**Calculated electron–phonon coupling constant, basal-plane phonon-limited resistivity at 300 K and mean nearest-neighbour distance of crystals of three elements**

Here are the electron–phonon coupling constant, basal-plane phonon-limited resistivity at 300 K and mean nearest-neighbour distance I calculated for 10 crystals of three elements, using r2SCAN as implemented in the unnamed code. I included the mean atomic mass, though it comes from the formula alone and not from the calculations.

| crystal | structure | electron–phonon coupling λ | basal-plane phonon-limited resistivity at 300 K (μΩ cm) | mean nearest-neighbour distance (Å) | mean atomic mass (u) |
|---|---|---|---|---|---|
| V2W3C5 | P-6m2 | 0.70 | 43 | 2.154 | 71.3 |
| NiRuSi2 | P4mm | 0.54 | 55 | 2.328 | 54.0 |
| TiAl2W5 | P-4m2 | 0.53 | 96 | 2.554 | 127.6 |
| Zr2Mo3N5 | P-6m2 | 0.50 | 37 | 2.197 | 54.0 |
| V2GeC | P6_3/mmc | 0.49 | 29 | 2.177 | 46.6 |
| V2GeC | R3m | 0.41 | 23 | 2.172 | 46.6 |
| Hf2Al3Rh | R-3m | 0.37 | 33 | 2.719 | 90.1 |
| TiTaAl2 | I4/mmm | 0.37 | 16 | 2.815 | 70.7 |
| Y3Mg2Al | P-3m1 | 0.31 | 40 | 3.208 | 57.1 |
| ZrHf2C3 | I4/mmm | 0.19 | 16 | 2.318 | 80.7 |

The electron–phonon coupling constant and the basal-plane phonon-limited resistivity at 300 K broadly go together here, so that a larger electron–phonon coupling constant usually comes with a higher basal-plane phonon-limited resistivity at 300 K. Not every pair fits, though. V2GeC (P6_3/mmc) has an electron–phonon coupling constant of 0.49 and Y3Mg2Al one of 0.31, so V2GeC (P6_3/mmc) is the one with the larger electron–phonon coupling constant, and still its basal-plane phonon-limited resistivity at 300 K of 29 μΩ cm is lower than the 40 μΩ cm of Y3Mg2Al. For NiRuSi2 and TiAl2W5 the electron–phonon coupling constant is nearly the same, 0.54 against 0.53, whereas the basal-plane phonon-limited resistivity at 300 K differs markedly, 55 μΩ cm against 96 μΩ cm.